Computed values of minimum direct gaps for crystals of space group I-4m2

The table lists the minimum direct gaps of 8 crystals of space group I-4m2, calculated with WC in GPAW. Structural relaxation preceded these calculations and was performed with PBEsol. The mean atomic mass given in the table derives from the formula alone.

```
crystal   mean atomic mass (u)  minimum direct gap (eV)
Si2Ge                       43                     0.51
TaAlO4                      45                     2.49
MgCd2S3                     58                     1.60
Si2Sn                       58                     0.25
AlGa2As3                    65                     0.83
MgCd2Se3                    81                     1.04
AlIn2Sb3                   104                     0.22
MgCd2Te3                   105                     1.13
```

For these crystals, the minimum direct gap and the mean atomic mass appear unrelated.